# Table of net spin moments per atom for crystals of space group P4/mmm that contain nickel

The following table covers 12 crystals of space group P4/mmm that contain nickel. Their net spin moments per atom are not measured values but results of AM05 calculations that I carried out with SIESTA 5.4.2. Before these calculations, I relaxed the crystal structures with PBEsol. I obtained the mean atomic mass from the formula, not from the calculations.

<table>
<tr><th>crystal</th><th>mean atomic mass (u)</th><th>net moment per atom (μB)</th></tr>
<tr><td>Fe13Ni3</td><td>56</td><td>2.113</td></tr>
<tr><td>FeNi</td><td>57</td><td>1.581</td></tr>
<tr><td>FeCoNi2</td><td>58</td><td>1.389</td></tr>
<tr><td>MnCoNi6</td><td>58</td><td>1.093</td></tr>
<tr><td>Fe2CoNi4Pd</td><td>64</td><td>1.275</td></tr>
<tr><td>FeNi2Pd</td><td>70</td><td>1.164</td></tr>
<tr><td>Mn2Ni5Pt</td><td>75</td><td>1.106</td></tr>
<tr><td>Fe2Ni5Pt</td><td>75</td><td>1.176</td></tr>
<tr><td>Co2Ni5Pt</td><td>76</td><td>0.892</td></tr>
<tr><td>Mn5Ni2Pt3</td><td>98</td><td>2.127</td></tr>
<tr><td>Fe5Ni2Pt3</td><td>98</td><td>1.616</td></tr>
<tr><td>Co5Ni2Pt3</td><td>100</td><td>1.108</td></tr>
</table>

I find no clear connection between the mean atomic mass and the net spin moment per atom of these crystals. The net spin moment per atom ranges from 0.892 μB for Co2Ni5Pt to 2.127 μB for Mn5Ni2Pt3. Fe13Ni3 and FeNi have nearly the same mean atomic mass (56 u and 57 u), yet their net spin moments per atom differ clearly: 2.113 μB against 1.581 μB. Taking the 5 crystals that contain cobalt as a group, I obtain a mean net spin moment per atom of 1.151 μB, against 1.555 μB for all other entries.